Below are 6 crystals that contain copper with their density and net spin moment per atom, all computed at the PBE level using VASP 6.6.1.

| crystal | density (g/cm³) | net moment per atom (μB) |
|---|---|---|
| Cu4O3 (I4_1/amd) | 5.768 | 0.1 |
| NiCu (P4/mmm) | 8.941 | 0.3 |
| Ti4Al4NiCu3 (Pm) | 5.192 | 0.3 |
| CoCu2Pt (P4mm) | 12.389 | 0.5 |
| MnCuS2 (R-3m) | 4.885 | 1.0 |
| MnCu3 (Cu3Au type) | 8.014 | 1.0 |

Here the net spin moment per atom does not follow the density in any obvious way.